# Films with (101) faces, calculated density of states near the Fermi level and work function

The table lists density of states near the Fermi level and work function for 18 films with (101) faces, calculated with PBEsol in VASP 6.6.1.

| crystal | crystal structure | film | DOS within 0.2 eV of the Fermi level (states/eV per atom) | work function (eV) |
|---|---|---|---|---|
| Hg(101) | – | 12 Å, Hg at the surface | 0.2 | 4.534 |
| Al4CuRh(101) | – | 8 Å, Rh at the surface | 0.4 | 4.713 |
| AgO(101) | P4_2/mmc | 8.3 Å | 0.6 | 5.532 |
| TiSb2(101) | I4/mcm | 10.8 Å | 0.6 | 4.259 |
| Al5Co4Ru(101) | – | 11 Å, Al at the surface | 0.6 | 4.179 |
| Ta2Nb3Rh5(101) | – | 11 Å, Ta at the surface | 0.7 | 4.556 |
| CuO(101) | – | 8 Å, O at the surface | 0.7 | 5.441 |
| W2B(101) | I4/mcm | 5.4 Å | 0.7 | 4.372 |
| Ta10Si3Pb2(101) | – | 10 Å, Pb at the surface | 0.7 | 4.065 |
| VSb2(101) | I4/mcm | 10.5 Å | 0.8 | 4.233 |
| Ti3Pd2Bi(101) | – | 12 Å, Bi at the surface | 0.8 | 4.359 |
| Ta2Si(101) | I4/mcm | 5.8 Å | 0.9 | 3.995 |
| CoMo(101) | P4/mmm | 17.0 Å | 0.9 | 5.092 |
| Ti2Co(101) | I4/mmm | 11.3 Å | 1.1 | 3.179 |
| Zr2Si(101) | I4/mcm | 4.1 Å | 1.1 | 3.513 |
| Ta2Be(101) | I4/mcm | 5.7 Å | 1.1 | 4.215 |
| LuScSb(101) | – | 7 Å, Lu at the surface | 1.7 | 3.231 |
| YScSb(101) | – | 7 Å, Y at the surface | 1.7 | 3.002 |

A larger work function tends to go with a lower density of states near the Fermi level, with some exceptions. The trend does not hold for CoMo(101) and Al5Co4Ru(101). CoMo(101) has the larger work function, 5.092 eV against 4.179 eV, but its density of states near the Fermi level is higher, 0.9 states/eV per atom against 0.6 states/eV per atom. The 4 crystals that contain antimony have a mean work function of 3.681 eV, the others one of 4.410 eV.